## Results for crystals of space group P-3m1: band gap and mean nearest-neighbour distance

The table lists the band gap and mean nearest-neighbour distance of 7 crystals of space group P-3m1, which we calculate with optB88-vdW in SIESTA. We take the mean atomic mass from the formula, not from the calculations.

| crystal | mean atomic mass (u) | band gap (eV) | mean nearest-neighbour distance (Å) |
|---|---|---|---|
| Mg2H2O3 | 14 | 3.83 | 1.46 |
| Bi4SeS | 158 | 0.00 | 3.03 |
| Ni2SnBi | 111 | 0.00 | 2.61 |
| Mo4SeS | 82 | 0.00 | 2.54 |
| Sc2O3 | 28 | 3.42 | 2.11 |
| Ga2Ge2Se5 | 76 | 0.00 | 2.69 |
| Na2CuCl3 | 36 | 1.96 | 2.70 |

Bi4SeS has the largest mean nearest-neighbour distance in the table, 3.03 Å, and Mg2H2O3 has the smallest mean nearest-neighbour distance, 1.46 Å. Crystals with a larger mean nearest-neighbour distance mostly have a higher mean atomic mass as well. Na2CuCl3 and Ni2SnBi go against this tendency. The mean nearest-neighbour distance of Na2CuCl3 is larger (2.70 Å against 2.61 Å), yet its mean atomic mass is lower (36 u against 111 u).